# Point defects in crystals that contain lithium: defect formation energy and maximum shift of a host atom

For 13 point defects in crystals that contain lithium, defect formation energy and maximum shift of a host atom were computed with GPAW at the PBEsol level and are collected below.

| crystal | crystal structure | defect | defect formation energy (eV) | max. shift of a host atom (Å) |
|---|---|---|---|---|
| LiCu3 | I4/mmm | Li-on-Cu antisite (site 1 of 2), cell of 32 atoms | 0.0 | 0.041 |
| Li3Mg3Hg2 | P-6m2 | Mg-on-Li antisite, cell of 24 atoms | 0.1 | 0.067 |
| Li2InAg | F-43m | Ag-on-Li antisite (next to 4 Ag and 4 Li), cell of 32 atoms | 0.4 | 0.032 |
| Li | R-3m | Li vacancy (site 1 of 2), cell of 47 atoms | 0.7 | 0.069 |
| Li2Ga2SiGe | P-4m2 | Ge-on-Ga antisite, cell of 24 atoms | 0.8 | 0.047 |
| Li3Ag | Fm-3m | Ag vacancy, cell of 31 atoms | 0.8 | 0.189 |
| Li6SbAs | R-3m | Li vacancy (next to 1 As, 4 Li and 3 Sb), cell of 31 atoms | 0.9 | 0.829 |
| Li2PdH4 | I4/mmm | H vacancy, cell of 27 atoms | 1.2 | 0.406 |
| LiInTe2 | P3m1 | In-on-Te antisite (next to 3 In and 1 Li), cell of 36 atoms | 1.7 | 1.069 |
| Na6LiAgS4 | C2/m | S vacancy (next to 1 Ag), cell of 23 atoms | 3.4 | 0.392 |
| LiTi2S4 | spinel | S-on-Li antisite, cell of 28 atoms | 3.4 | 0.262 |
| Li5TiP3 | C2/c | Li-on-Ti antisite, cell of 36 atoms | 3.5 | 0.236 |
| LiGaS2 | P3m1 | Ga vacancy, cell of 35 atoms | 4.2 | 0.747 |

The largest maximum shift of a host atom in the table belongs to the In-on-Te antisite in LiInTe2 (1.069 Å), the smallest to the Ag-on-Li antisite in Li2InAg (0.032 Å). Where the defect formation energy is higher, the maximum shift of a host atom is usually larger too. For the Li-on-Ti antisite in Li5TiP3 and the Li vacancy in Li6SbAs, the trend is reversed: 3.5 eV against 0.9 eV in defect formation energy, but 0.236 Å against 0.829 Å in maximum shift of a host atom, so the maximum shift of a host atom of the Li-on-Ti antisite in Li5TiP3 is smaller. Only neutral defects are treated, and each energy refers to exchange of atoms with the pure elements.